## Crystals of three elements: c-axis Drude plasma energy, basal-plane product of resistivity and mean free path and density of states near the Fermi level

Calculations with r2SCAN in the unnamed code were carried out for 10 crystals of three elements, and the resulting c-axis Drude plasma energy, basal-plane product of resistivity and mean free path and density of states near the Fermi level are tabulated below.

```
crystal	structure	c-axis Drude plasma energy (eV)	basal-plane product of resistivity and mean free path (×10⁻¹⁶ Ω m²)	DOS within 0.2 eV of the Fermi level (states/eV per atom)
WSiC2	R3m	2.67	13.4	0.374
SrAg2Ge2	I4/mmm	6.03	18.5	0.292
HfV2C3	P-3m1	3.53	14.0	0.359
AlCu2Mo3	P4/mmm	2.70	8.4	0.558
PtTeSe	P3m1	2.57	40.2	0.270
InAu2Pd	P4/mmm	6.10	9.5	0.410
MgGa3Pt	I4mm	4.52	10.0	0.319
SrNi2Ge2	I4/mmm	4.65	9.1	0.587
V2AlC	R3m	2.23	8.3	0.528
Cu2AgRh	P4/mmm	5.64	8.4	0.585
```

The basal-plane product of resistivity and mean free path mostly decreases as the density of states near the Fermi level increases. SrNi2Ge2 does not follow this tendency. Compared with V2AlC, it has the higher density of states near the Fermi level (0.587 states/eV per atom against 0.528 states/eV per atom), but the larger basal-plane product of resistivity and mean free path (9.1 ×10⁻¹⁶ Ω m² against 8.3 ×10⁻¹⁶ Ω m²).